For 11 crystals of three elements, band gaps were computed. The method was LDA, and the program was GPAW with local orbitals. The table shows the results. These calculations start from structures relaxed with another method, r2SCAN. The mean atomic mass follows directly from the formula. It was not calculated.

| crystal | mean atomic mass (u) | band gap (eV) |
|---|---|---|
| TiSiO4 (Cc) | 23.32 | 3.9 |
| GaAl3N4 (Pm) | 25.84 | 3.6 |
| Al5As2P3 (C2) | 37.77 | 1.4 |
| Mg2SeS (R-3m) | 39.91 | 1.8 |
| Si4GeSn (P3m1) | 50.61 | 0.2 |
| Al5Ga3As8 (P1) | 58.97 | 1.1 |
| HfTiS4 (Cmmm) | 59.10 | 0.0 |
| LiGa2Cd (P2/m) | 64.70 | 0.0 |
| Ga2TeS (P4/mmm) | 74.78 | 0.0 |
| VTl3Se4 (I-43m) | 122.50 | 1.5 |
| Hg2TeS (P4/mmm) | 140.21 | 0.0 |

A larger band gap mostly goes with a lower mean atomic mass. Compare VTl3Se4 and Si4GeSn. For VTl3Se4, the band gap is 1.5 eV, for Si4GeSn it is 0.2 eV. So the band gap of VTl3Se4 is larger. But the mean atomic mass of VTl3Se4, 122.50 u, is higher than that of Si4GeSn, 50.61 u.